# Computed values of degree of spin polarisation near the Fermi level, density of states near the Fermi level and formation energy for crystals of four elements

This table records the degree of spin polarisation near the Fermi level, density of states near the Fermi level and formation energy calculated for 13 crystals of four elements. VASP was used with PBE throughout.

| crystal | structure | degree of spin polarisation (%) | DOS within 0.2 eV of the Fermi level (states/eV per atom) | formation energy (eV/atom) |
|---|---|---|---|---|
| K2MoBr3Cl3 | R3m | 100.0 | 0.6 | -1.31 |
| ZrFePb2O6 | Fm-3m | 100.0 | 0.4 | -1.78 |
| Fe4CoNi2Pt | P4mm | 74.7 | 1.1 | 0.00 |
| AlCoAgRu | F-43m | 63.2 | 1.1 | 0.14 |
| AlCoNiIr | F-43m | 57.8 | 0.8 | -0.32 |
| Co3RuSi3Ge | R3 | 53.5 | 0.6 | -0.48 |
| MnCoNiSi | F-43m | 46.6 | 0.9 | -0.37 |
| Ga2Fe3Co3Rh2 | P4mm | 38.4 | 0.5 | -0.23 |
| MnFeNi3Pt3 | P4mm | 36.7 | 0.7 | -0.19 |
| BaCoCuAs2 | I-4m2 | 21.6 | 0.8 | -0.50 |
| VFeNi3Pt3 | P-4m2 | 18.9 | 0.9 | -0.28 |
| CsYMn2O6 | P-6m2 | 18.7 | 0.1 | -1.80 |
| FeCoNiRe | Pmmm | 4.9 | 1.3 | 0.10 |

The calculated density of states near the Fermi level was highest for FeCoNiRe (1.3 states/eV per atom) and lowest for CsYMn2O6 (0.1 states/eV per atom). In most cases, a higher density of states near the Fermi level went with a higher formation energy. One counterexample was BaCoCuAs2, whose density of states near the Fermi level of 0.8 states/eV per atom was higher than that of Ga2Fe3Co3Rh2, at 0.5 states/eV per atom. Its formation energy, -0.50 eV/atom, was nevertheless lower than the -0.23 eV/atom found for Ga2Fe3Co3Rh2. In the comparison of MnCoNiSi with MnFeNi3Pt3, the tendency was broken as well. The density of states near the Fermi level of MnCoNiSi was higher than that of MnFeNi3Pt3 (0.9 states/eV per atom against 0.7 states/eV per atom), but its formation energy was lower (-0.37 eV/atom against -0.19 eV/atom). Splitting the table into the 6 crystals that contain nickel and the rest gave mean densities of states near the Fermi level of 1.0 states/eV per atom and 0.6 states/eV per atom.